## Results for crystals of space group P3m1: density and mean nearest-neighbour distance

For 13 crystals of space group P3m1, the density and mean nearest-neighbour distance were computed at the Stillinger-Weber level in LAMMPS and are listed here. We did not compute the mean atomic mass. It was obtained from the chemical formula.

```
crystal     density (g/cm³)  mean nearest-neighbour distance (Å)  mean atomic mass (u)
Cd5HgSe6               6.16                                2.621                103.04
Zn8SeS7                4.25                                2.346                 51.65
Zn3HgSe2S2             5.66                                2.424                 77.35
CdHgSeS                6.66                                2.559                106.01
ZnCd3S4                4.70                                2.449                 66.36
Zn3HgS4                5.17                                2.357                 65.62
Cd2HgTe2Se             6.63                                2.706                126.60
Cd4Te3Se               5.85                                2.730                113.93
Cd2HgSeS2              6.09                                2.543                 94.75
Zn3Se2S                4.89                                2.403                 64.36
Hg3Se2S                8.10                                2.587                131.96
Zn3HgTe4               6.36                                2.656                113.39
Zn3HgSe4               6.16                                2.471                 89.08
```

- The mean nearest-neighbour distance ranged from 2.346 Å for Zn8SeS7 to 2.730 Å for Cd4Te3Se.
- Crystals with a larger mean nearest-neighbour distance mostly had a higher mean atomic mass as well, though not in every case.
- Cd4Te3Se and Hg3Se2S went against the tendency. The mean nearest-neighbour distance was larger for Cd4Te3Se (2.730 Å) than for Hg3Se2S (2.587 Å), while the mean atomic mass of Cd4Te3Se (113.93 u) was lower than that of Hg3Se2S (131.96 u).
- In the series Zn3HgS4 2.357 Å, Zn3HgSe4 2.471 Å, Zn3HgTe4 2.656 Å, where one element moved down its group, the mean nearest-neighbour distance increased at every step.